For this table I ran CP2K 2026.2 with LDA on 14 crystals of space group Pmn2_1 and took their mean nearest-neighbour distance and band gap from the output. The mean atomic mass is not something I calculated. It follows directly from the formula.

```
crystal   mean nearest-neighbour distance (Å)  band gap (eV)  mean atomic mass (u)
Al2NCl                                   2.07            0.8                 25.86
Ga2PN                                    2.05            0.0                 46.11
Ga2NCl                                   2.14            1.7                 47.23
HgSiB2C                                  1.87            0.0                 52.46
Ni4SiGe3                                 2.27            0.0                 60.09
AgGaS2                                   2.28            0.0                 60.43
Ga2AsP                                   2.36            1.0                 61.34
AlInAsP                                  2.43            0.8                 61.92
GaInS2                                   2.37            1.2                 62.17
Ge7C                                     2.20            0.0                 65.05
In2NCl                                   2.33            0.9                 69.77
Ge7Sn                                    2.44            0.0                 78.39
FeTeSe                                   2.41            0.2                 87.47
GaInSb2                                  2.67            0.0                107.02
```

I get the largest mean nearest-neighbour distance for GaInSb2 (2.67 Å) and the smallest mean nearest-neighbour distance for HgSiB2C (1.87 Å). Where the mean atomic mass is higher, the mean nearest-neighbour distance is mostly larger as well. An exception I noticed is Ge7C: its mean atomic mass of 65.05 u is above the 61.34 u of Ga2AsP, but its mean nearest-neighbour distance, 2.20 Å, is smaller than the 2.36 Å I get for Ga2AsP. The series Al2NCl 2.07 Å, Ga2NCl 2.14 Å, In2NCl 2.33 Å shows the mean nearest-neighbour distance growing steadily as the element moves down the group. Keep in mind that LDA usually gives band gaps smaller than the measured values.